VASP calculations with LAK gave the Fermi velocity and density of states near the Fermi level of the 9 crystals of three elements in the table. All crystal structures had been relaxed with LDA before these calculations. The mean atomic mass is not a calculated result but follows from the formula.

```
crystal  structure  mean Fermi velocity (×10⁵ m/s)  mean atomic mass (u)  DOS within 0.2 eV of the Fermi level (states/eV per atom)
AgAuSn2      P-3m1                          11.560                   136                                                       0.31
AuPdSn2      P-3m1                          11.422                   135                                                       0.29
InAuSn2      P-3m1                           9.784                   137                                                       0.30
TaCrC2        R-3m                           5.355                    64                                                       0.33
FeCoNi2       C2/m                           4.036                    58                                                       0.71
Fe2CoNi     P4/mmm                           3.363                    57                                                       0.88
La2ScNb       Pmm2                           2.741                   104                                                       1.17
Lu2ScNb       Pmm2                           2.578                   122                                                       0.96
Y2ScNb        Pmm2                           2.539                    79                                                       0.97
```

On the whole, the Fermi velocity is lower for crystals whose density of states near the Fermi level is higher. The tendency fails for AgAuSn2 compared with AuPdSn2. Its density of states near the Fermi level is higher (0.31 states/eV per atom against 0.29 states/eV per atom), but its Fermi velocity is higher (11.560 ×10⁵ m/s against 11.422 ×10⁵ m/s). If the table is split, the 3 crystals that contain tin come to a mean Fermi velocity of 10.922 ×10⁵ m/s, the rest to 3.435 ×10⁵ m/s.